**Volume per atom and band gap: values for crystals that contain oxygen**

This table collects calculated volume per atom and band gap for 10 crystals that contain oxygen. All values come from BEEF-vdW calculations carried out in VASP 6.6.1.

```
crystal	structure	volume per atom (Å³)	band gap (eV)
BaNaTi2O6	P4/mmm	12.580	0.000
As2SeO2	I4/mmm	15.024	0.000
Lu2Y2O	P4/mmm	23.643	0.000
Sc2TaN3O	Immm	12.943	0.240
Lu2TaN3O	Immm	13.562	0.373
LiO	P6_3/mmc	8.286	2.130
HfGe2SnO8	I-4	10.773	2.138
La2O3	R-3	19.264	3.700
TaNbGa2O8	Cm	12.932	3.714
CO2	Pnma	16.095	6.474
```

Sorting the crystals by volume per atom leaves the band gap without any clear pattern. Although the volume per atom of Sc2TaN3O (12.943 Å³) is close to that of TaNbGa2O8 (12.932 Å³), the band gap is 0.240 eV for the one and 3.714 eV for the other. At one end of the range stands Lu2Y2O, with a volume per atom of 23.643 Å³. At the other stands LiO, with 8.286 Å³.